### Crystals that contain gallium compared by Young's modulus, volume per atom and density

This table holds Young's modulus, volume per atom and density for 12 crystals that contain gallium. The values come from PET-MAD-S 1.6 calculations in UPET 0.3.1. Mean atomic masses are taken from the formula and were not calculated.

| crystal | Young's modulus (GPa) | volume per atom (Å³) | density (g/cm³) | mean atomic mass (u) |
|---|---|---|---|---|
| GaIn3Sb2P2 (Cmm2) | 68.4 | 28.57 | 5.23 | 90.0 |
| GaIn2Te2Se (Immm) | 55.4 | 27.08 | 6.48 | 105.6 |
| GaIn3P4 (Pm) | 89.1 | 24.28 | 4.60 | 67.3 |
| Ga3InAs4 (P-43m) | 89.9 | 24.21 | 5.35 | 78.0 |
| GaCuTeS (Amm2) | 64.2 | 22.96 | 5.30 | 73.2 |
| YGa2 (P6/mmm) | 115.0 | 20.69 | 6.11 | 76.1 |
| AlGa3P4 (P-43m) | 121.4 | 20.31 | 3.68 | 45.0 |
| Ti3Nb3Ga2 (Pmm2) | 124.2 | 16.63 | 7.01 | 70.2 |
| ScGaIn4N6 (Cm) | 155.3 | 14.64 | 6.22 | 54.8 |
| Y4AlGa3N8 (P-4) | 149.9 | 13.99 | 5.22 | 44.0 |
| Li2Ga4PtRh (R-3m) | 71.5 | 13.93 | 8.80 | 73.8 |
| Sc2AlGa3N6 (P3m1) | 347.4 | 9.81 | 5.78 | 34.2 |

The Young's modulus is highest for Sc2AlGa3N6 (347.4 GPa) and lowest for GaIn2Te2Se (55.4 GPa). Where the mean atomic mass is higher, the Young's modulus is mostly lower. Compare Ga3InAs4 and GaCuTeS: the mean atomic mass is 78.0 u against 73.2 u, the Young's modulus 89.9 GPa against 64.2 GPa, so Ga3InAs4 combines a higher mean atomic mass with a Young's modulus that is higher. Another pair runs against the tendency: YGa2 has the higher mean atomic mass (76.1 u, against 67.3 u for GaIn3P4) but the higher Young's modulus (115.0 GPa, against 89.1 GPa). Averaged over the 3 crystals that contain nitrogen, the Young's modulus is 217.5 GPa. The remaining crystals average 88.8 GPa.